Here we look at 12 crystals that contain magnesium. For each one, PBEsol calculations in Quantum ESPRESSO 7.5 gave the bulk modulus, heat capacity at 300 K and density of states near the Fermi level shown in the table.

```
crystal                bulk modulus (GPa)  isobaric heat capacity at 300 K (J/(K·mol of atoms))  DOS within 0.2 eV of the Fermi level (states/eV per atom)
MgB2 (P6/mmm)                       151.9                                                 16.45                                                        0.2
MgZnCu2 (Heusler)                   107.0                                                 24.54                                                        0.3
MgNiAs (half-Heusler)               102.4                                                 24.02                                                        0.5
MgNiSb (half-Heusler)                93.4                                                 24.09                                                        0.5
MgZnAg2 (Heusler)                    93.0                                                 25.17                                                        0.3
MgInAg2 (Heusler)                    84.0                                                 25.51                                                        0.2
MgAg (CsCl type)                     73.2                                                 24.69                                                        0.3
MgAgSb (half-Heusler)                67.3                                                 24.75                                                        0.2
Mg2Pb (antifluorite)                 38.7                                                 24.50                                                        0.1
LaMg2 (cubic Laves)                  38.0                                                 24.95                                                        0.9
Li2MgIn (Heusler)                    33.2                                                 23.44                                                        0.3
LiMg (WC type)                       25.5                                                 23.78                                                        0.5
```

Start with the extremes: the heat capacity at 300 K is highest for MgInAg2, at 25.51 J/(K·mol of atoms), and lowest for MgB2, at 16.45 J/(K·mol of atoms). There is no clear tendency between heat capacity at 300 K and density of states near the Fermi level among these crystals.